## Crystals of space group P-4m2: density, mean nearest-neighbour distance and band gap

The table holds 12 crystals of space group P-4m2. It lists their density, mean nearest-neighbour distance and band gap. GPAW was used to compute these with RPBE+D3. The column for mean atomic mass needs no calculation. It follows directly from the formula. Measured band gaps are usually larger than those from RPBE+D3.

| crystal | mean atomic mass (u) | density (g/cm³) | mean nearest-neighbour distance (Å) | band gap (eV) |
|---|---|---|---|---|
| Mg2SeS | 39.9 | 2.7 | 2.482 | 3.06 |
| GaAlP2 | 39.7 | 3.2 | 2.379 | 1.72 |
| Al2SbAs | 62.7 | 4.0 | 2.546 | 0.81 |
| GaInP2 | 61.6 | 4.4 | 2.450 | 0.93 |
| GaAlAs2 | 61.6 | 4.4 | 2.474 | 1.06 |
| Zn2SeS | 60.4 | 4.7 | 2.375 | 1.75 |
| MgHgI4 | 122.1 | 4.8 | 2.821 | 1.88 |
| Cd2SeS | 84.0 | 5.1 | 2.581 | 0.92 |
| GaInAs2 | 83.6 | 5.3 | 2.545 | 0.00 |
| Cd2TeS | 96.1 | 5.3 | 2.642 | 0.64 |
| GaInSb2 | 107.0 | 5.5 | 2.736 | 0.00 |
| Hg2SeS | 128.1 | 7.5 | 2.614 | 0.00 |

- The mean atomic mass mostly grows with the mean nearest-neighbour distance. A few crystals may break this pattern.
- Mg2SeS and GaInP2 go against this tendency. Mg2SeS has the larger mean nearest-neighbour distance, 2.482 Å against 2.450 Å. Yet its mean atomic mass is lower, 39.9 u against 61.6 u.
- MgHgI4 has the largest mean nearest-neighbour distance in the table, at 2.821 Å. Zn2SeS has the smallest, at 2.375 Å.